**Crystals that contain calcium and their formation energy and density**

This table contains 11 crystals that contain calcium. Their formation energy and density were computed with SevenNet-0 in SevenNet.

```
crystal,formation energy (eV/atom),density (g/cm³)
Ca2ScNbO6 (P4/mmm),-2.97,3.913
CaZr2PbO6 (P4/mmm),-2.76,5.973
SrCaTiSnO6 (I-4),-2.70,5.143
Ca2Ga2O5 (Ima2),-2.42,4.409
CaSe (rock salt),-2.03,3.728
CaAlAsO (P6_3mc),-1.81,3.425
CaMg2CdS4 (Cm),-1.32,2.659
CaPt2 (cubic Laves),-0.94,12.373
CaZn2Sb2 (P-3m1),-0.46,5.226
Ca4Li5Al3 (P2/m),-0.15,1.573
CaCu5 (P6/mmm),-0.13,6.527
```

Values of density extend from 1.573 g/cm³, calculated for Ca4Li5Al3, up to 12.373 g/cm³, calculated for CaPt2. In the present data, the formation energy and the density are not related in any evident way. Whether each of these crystals can actually be made is not established by such calculations. Some of them are known only on paper.